### Computed ionisation energy, minimum direct gap and electron affinity for films with (110) faces

We computed the ionisation energy, minimum direct gap and electron affinity of 8 films with (110) faces at the r2SCAN level in VASP, and the table gathers the values. The geometries used throughout were relaxed beforehand with PBE, a different method from the one used for the properties.

```
crystal          crystal structure                    film  ionisation energy (eV)  minimum direct gap (eV)  electron affinity (eV)
K2SiF6(110)                      –  12 Å, F at the surface                   8.791                     7.78                    1.01
BN(110)                zinc blende                   6.4 Å                   6.811                     3.18                    3.99
MgO(110)                 rock salt                   7.5 Å                   4.818                     2.41                    2.41
Sn(110)                    diamond         4.7 Å, H-capped                   5.106                     1.69                    3.61
Ge6Sb2N4O3(110)                  –  9 Å, Sb at the surface                   5.040                     1.17                    4.52
GaSb(110)                        –  9 Å, Sb at the surface                   4.750                     1.12                    4.04
Sc3In2N5(110)               I4/mmm                   9.2 Å                   4.276                     1.04                    3.27
InBi(110)              zinc blende                   9.7 Å                   4.306                     0.32                    3.98
```

The minimum direct gap ranges from 0.32 eV for InBi(110) to 7.78 eV for K2SiF6(110). As a rule, though not a strict one, the ionisation energy increases along with the minimum direct gap. One departure concerns MgO(110) and Sn(110). With 2.41 eV, MgO(110) has a larger minimum direct gap than Sn(110) with 1.69 eV, but its ionisation energy is lower: 4.818 eV compared with 5.106 eV.